For 10 films that contain barium, work function and surface energy were computed using r2SCAN in GPAW, and the results are collected below.

| crystal | crystal structure | film | work function (eV) | surface energy (J/m²) |
|---|---|---|---|---|
| BaRh2As2(101) | I4/mmm | 3.8 Å | 4.3 | 1.0 |
| BaPtGe(001) | P2_13 | 13.5 Å | 2.9 | 1.0 |
| BaMg2Ge2(100) | I4/mmm | 9.2 Å | 3.0 | 0.9 |
| BaAlSi(11-20) | P-6m2 | 6.4 Å | 3.1 | 0.8 |
| BaPt(11-20) | NiAs type | 10.0 Å | 2.3 | 0.7 |
| BaCu2As2(101) | I4/mmm | 7.9 Å | 4.4 | 0.6 |
| Ba2IrO4(001) | I4/mmm | 19.8 Å | 2.1 | 0.5 |
| Ba2Bi(100) | I4/mmm | 7.8 Å | 2.6 | 0.5 |
| Ba2Li2CS(11-20) | P-6m2 | 4.1 Å | 2.1 | 0.4 |
| Ba2N(10-11) | R-3m | 10.1 Å | 2.0 | 0.3 |

Between Ba2N(10-11) (2.0 eV) and BaCu2As2(101) (4.4 eV) lies the whole spread of work function in this table. A higher surface energy tends to come with a larger work function in this set. Compare BaPtGe(001) with BaCu2As2(101). The surface energy of BaPtGe(001) is 1.0 J/m², that of BaCu2As2(101) 0.6 J/m², and yet the work function of BaPtGe(001) (2.9 eV) is smaller than that of BaCu2As2(101) (4.4 eV).